## Results for crystals that contain palladium: longitudinal speed of sound and volume per atom

The longitudinal speed of sound and volume per atom of 11 crystals that contain palladium were computed with GPAW, using PBEsol, and are shown in the following table.

| crystal | longitudinal speed of sound (km/s) | volume per atom (Å³) |
|---|---|---|
| PdBi2 (I4/mmm) | 2.8 | 24.1 |
| K4NiPdAs4 (C2/m) | 3.2 | 26.6 |
| PdPt2Te6 (R-3) | 3.5 | 24.0 |
| Pd2PtTe6 (R-3) | 3.6 | 23.9 |
| PdPtTe2 (P-3m1) | 3.8 | 21.1 |
| BaPd2P2 (I4/mmm) | 4.9 | 18.5 |
| HfPdSi (half-Heusler) | 5.1 | 18.1 |
| FePd3 (Cu3Au type) | 5.3 | 14.1 |
| AlPd (CsCl type) | 5.6 | 14.1 |
| VPd3 (Cu3Au type) | 5.6 | 14.2 |
| TiPd3 (Cu3Au type) | 5.7 | 14.5 |

As a rule, the volume per atom is smaller where the longitudinal speed of sound is higher, though the rule is not strict. The tendency does not hold for TiPd3 and FePd3. With 5.7 km/s against 5.3 km/s, TiPd3 has the higher longitudinal speed of sound, but with 14.5 Å³ against 14.1 Å³, its volume per atom is larger. No crystal in the table exceeds the longitudinal speed of sound of TiPd3, which is 5.7 km/s, and none falls below that of PdBi2, which is 2.8 km/s.